### Computed transverse speed of sound and shear modulus across crystals of space group F-43m

The following values of transverse speed of sound and shear modulus were calculated for 11 crystals of space group F-43m with PBE, using SIESTA.

```
crystal     transverse speed of sound (km/s)  shear modulus (GPa)
CsRbMnF6                                 1.2                 5.67
CaLiAlAg                                 1.7                11.13
LiMgPtSn                                 2.3                42.26
LiMgPdSn                                 2.5                37.82
MgZnAl4Se8                               2.6                29.20
HfZn4SnO8                                2.6                46.90
MgZnRh4O8                                2.8                50.77
Li2ZnAl                                  3.7                40.88
NaLiSiH6                                 4.1                19.53
Mg4SiSnO8                                4.3                75.22
MgZnAl4O8                                4.9                94.62
```

As a rule, though with exceptions, the crystals with a higher shear modulus also have a higher transverse speed of sound. The tendency does not hold for LiMgPtSn and NaLiSiH6. Although LiMgPtSn has the higher shear modulus, 42.26 GPa compared with 19.53 GPa, its transverse speed of sound of 2.3 km/s is lower than the 4.1 km/s of NaLiSiH6.

The tendency also fails for HfZn4SnO8 relative to Li2ZnAl. With a higher shear modulus of 46.90 GPa compared with 40.88 GPa, HfZn4SnO8 nevertheless shows a lower transverse speed of sound, 2.6 km/s against 3.7 km/s. Averaged over the 4 crystals that contain oxygen, the transverse speed of sound is 3.6 km/s, against 2.6 km/s for the rest. The highest transverse speed of sound in the table belongs to MgZnAl4O8, at 4.9 km/s. The lowest transverse speed of sound belongs to CsRbMnF6, at 1.2 km/s.